### A comparison of crystals that contain gallium by shear modulus and minimum direct gap

This table contains 8 crystals that contain gallium together with their shear modulus and minimum direct gap. None of the values were taken from elsewhere, since I calculated all of them with rev-vdW-DF2 in VASP 6.6.1.

| crystal | shear modulus (GPa) | minimum direct gap (eV) |
|---|---|---|
| GaP (P6_3/mmc) | 15.6 | 0.8 |
| GaB5N6 (P-62m) | 78.0 | 3.8 |
| Ga2TeSe (R3m) | 15.9 | 0.3 |
| GaTe (P-6m2) | 15.4 | 0.3 |
| GaP (P-6m2) | 22.7 | 0.8 |
| GaSe (P6_3/mmc) | 18.0 | 0.7 |
| Ga2TeSe (P6_3mc) | 16.2 | 0.3 |
| GaBP2 (P-6m2) | 23.3 | 1.0 |

When I compared the minimum direct gap with the shear modulus, a larger minimum direct gap was most of the time linked to a higher shear modulus. An example that breaks the pattern is GaP (P6_3/mmc) compared with Ga2TeSe (P6_3mc). Its minimum direct gap (0.8 eV) is larger than that of Ga2TeSe (P6_3mc) (0.3 eV), and still its shear modulus (15.6 GPa) is lower than the 16.2 GPa of Ga2TeSe (P6_3mc). The 3 crystals that contain tellurium have a mean minimum direct gap of 0.3 eV, while the others have a mean of 1.4 eV.